We consider 9 crystals of space group P-3m1. Their band gap and effective electron mass were calculated at the GLLB-SC level with GPAW 26.7.0 and are listed in the table. The calculations start from structures that had been relaxed with r2SCAN. The mean atomic mass in the table is not a result of the calculations but follows directly from the formula.

\begin{tabular}{lrrr}
\hline
crystal & mean atomic mass (u) & band gap (eV) & electron mass (mₑ) \\
\hline
Ca2MgTe3 & 81.21 & 3.261 & 0.38 \\
Ba3SeS2 & 92.51 & 4.286 & 0.46 \\
Sr3SeS2 & 67.66 & 4.653 & 0.44 \\
SrCa2P2 & 45.94 & 3.432 & 0.80 \\
Ca2NF & 28.29 & 4.056 & 0.45 \\
Ca2PF & 32.53 & 2.291 & 0.43 \\
SrCa2Te3 & 91.76 & 3.261 & 0.37 \\
Hf2CN4 & 60.72 & 4.224 & 0.94 \\
Si5Ge & 35.51 & 0.691 & 0.28 \\
\hline
\end{tabular}

The effective electron mass and the band gap broadly rise together: a larger effective electron mass usually goes with a larger band gap. An example that departs from the trend is SrCa2P2. Its effective electron mass of 0.80 mₑ lies above the 0.44 mₑ of Sr3SeS2, yet its band gap is smaller: 3.432 eV against 4.653 eV. Among these crystals, Sr3SeS2 has the largest band gap, 4.653 eV, and Si5Ge the smallest, 0.691 eV.